For 9 gallium-doped crystals, the change in volume per atom, substitution energy and distance to the site's neighbours were obtained from PET-OMAD-S calculations carried out with UPET 0.3.1, and the results are collected in the following table.

\begin{tabular}{lrrrrr}
\hline
crystal & crystal structure & defect & change in volume (\%) & substitution energy (eV) & mean distance to neighbours (Å) \\
\hline
AlCuSn2O6 & R3 & Ga-doped, cell of 40 atoms & 0.93 & 2.757 & 2.0131 \\
GeSiC2 & R3m & Ga-doped, cell of 28 atoms & 1.02 & 0.794 & 2.0446 \\
Si3GeC2 & Pmm2 & Ga-doped, cell of 24 atoms & 0.49 & -0.256 & 2.0973 \\
MgCu2SiS4 & Pmn2\_1 & Ga-doped, cell of 32 atoms & 0.95 & 0.312 & 2.2659 \\
SiGe2 & P3m1 & Ga-doped, cell of 36 atoms & 0.30 & 0.008 & 2.4236 \\
AlIr & CsCl type & Ga-doped, cell of 32 atoms & 0.18 & 1.062 & 2.5970 \\
ZnAl4Pd & R-3m & Ga-doped, cell of 24 atoms & 0.72 & -0.108 & 2.6323 \\
Pt2SiGe & Pmn2\_1 & Ga-doped, cell of 32 atoms & -0.24 & -0.465 & 2.6689 \\
Ti3AlC & Pm-3m & Ga-doped, cell of 40 atoms & -0.21 & -0.206 & 2.9175 \\
\hline
\end{tabular}

As a rule, those crystals whose distance to the site's neighbours is larger have a change in volume per atom that is smaller. Not every pair follows the trend. Ga-doped ZnAl4Pd, whose distance to the site's neighbours is larger than that of Ga-doped SiGe2 (2.6323 Å versus 2.4236 Å), has a change in volume per atom of 0.72 %, which is larger than the 0.30 % found for Ga-doped SiGe2. A similar distance to the site's neighbours does not imply a similar change in volume per atom: Ga-doped AlIr and Ga-doped ZnAl4Pd have distances to the site's neighbours of 2.5970 Å and 2.6323 Å but changes in volume per atom of 0.18 % and 0.72 %. At the upper end of the range of distances to the site's neighbours stands Ga-doped Ti3AlC with 2.9175 Å, and at the lower end Ga-doped AlCuSn2O6 with 2.0131 Å.